Computed bulk modulus and mean nearest-neighbour distance for crystals that contain palladium

Calculations with MACE-MPA-0 in MACE 0.3.16 were carried out for 8 crystals that contain palladium. The resulting bulk modulus and mean nearest-neighbour distance are summarized in the table.

| crystal | structure | bulk modulus (GPa) | mean nearest-neighbour distance (Å) |
|---|---|---|---|
| In3Ag2Au3Pd4 | Imm2 | 108.90 | 2.8641 |
| Co4PdPt2Rh | P2/m | 213.92 | 2.6386 |
| Fe2Pd | C2/c | 145.70 | 2.5791 |
| Ni3Pd | P-6m2 | 194.45 | 2.5024 |
| Ni4Pd | R-3m | 203.00 | 2.4909 |
| Co4Pd | Immm | 181.61 | 2.4361 |
| CoPd3Si4 | Pm | 156.03 | 2.3684 |
| Ni3Pd2Ir3Si8 | Cm | 171.45 | 2.3603 |

Within this set, the mean nearest-neighbour distance cannot be inferred from the bulk modulus, as no clear trend connects the two. The bulk modulus is highest for Co4PdPt2Rh (213.92 GPa) and lowest for In3Ag2Au3Pd4 (108.90 GPa).